# Table of elastic constant C44 and mean nearest-neighbour distance: crystals of space group I4mm

The table below lists the elastic constant C44 and mean nearest-neighbour distance of 7 crystals of space group I4mm, as calculated with MACE-MPA-0 in MACE 0.3.16.

```
crystal    C44 (GPa)  mean nearest-neighbour distance (Å)
Ni4SiGe3          57                               2.3877
Pt4SiGe3          27                               2.4854
EuGaRu2As         44                               2.6096
Sr3HfMoO7         56                               2.1835
Hf2NbCN2         111                               2.2234
Ca4BiAsO          29                               2.6273
Pd4SiGe3          44                               2.5394
```

There is a tendency for elastic constant C44 and mean nearest-neighbour distance to run in opposite directions: a higher elastic constant C44 generally comes with a smaller mean nearest-neighbour distance. Not every pair fits, however. For EuGaRu2As and Pt4SiGe3 the elastic constant C44 is 44 GPa and 27 GPa, and the mean nearest-neighbour distance is 2.6096 Å and 2.4854 Å, so the higher elastic constant C44 here goes with the larger mean nearest-neighbour distance.